**Computed density and mean nearest-neighbour distance of selected crystals that contain oxygen**

The following entries cover 11 crystals that contain oxygen. Their density and mean nearest-neighbour distance are calculated values, obtained with MACE-MPA-0 in MACE 0.3.16. The mean atomic mass requires no calculation beyond the formula itself.

| crystal | structure | density (g/cm³) | mean nearest-neighbour distance (Å) | mean atomic mass (u) |
|---|---|---|---|---|
| La4Se3O4 | Amm2 | 6.133 | 2.4716 | 77.9 |
| Pr2O3 | P-3m1 | 6.824 | 2.4192 | 66.0 |
| NaPbO2 | P4/mmm | 7.696 | 2.3054 | 65.5 |
| NaTmO2 | I4_1/amd | 6.932 | 2.2679 | 56.0 |
| Sr2RuSnO6 | P4/mbm | 6.206 | 2.1516 | 49.1 |
| Ba3HfTi2O9 | Amm2 | 6.635 | 2.1404 | 55.3 |
| MnNiO2 | I4_1/amd | 5.697 | 2.1304 | 36.4 |
| NaCoO2 | R-3m | 4.723 | 2.0779 | 28.5 |
| PbSbAsO6 | P-31c | 6.455 | 1.9759 | 55.5 |
| AlFe2O4 | spinel | 4.476 | 1.9069 | 29.0 |
| LiVP3HO10 | C2 | 2.115 | 1.5342 | 19.5 |

There is a general tendency for the mean nearest-neighbour distance to be larger in crystals with a higher mean atomic mass. One exception is PbSbAsO6: its mean atomic mass of 55.5 u is higher than the 49.1 u of Sr2RuSnO6, but its mean nearest-neighbour distance, 1.9759 Å, is smaller than that of Sr2RuSnO6, 2.1516 Å. No crystal in the table exceeds the mean nearest-neighbour distance of La4Se3O4, which is 2.4716 Å, and none falls below that of LiVP3HO10, which is 1.5342 Å.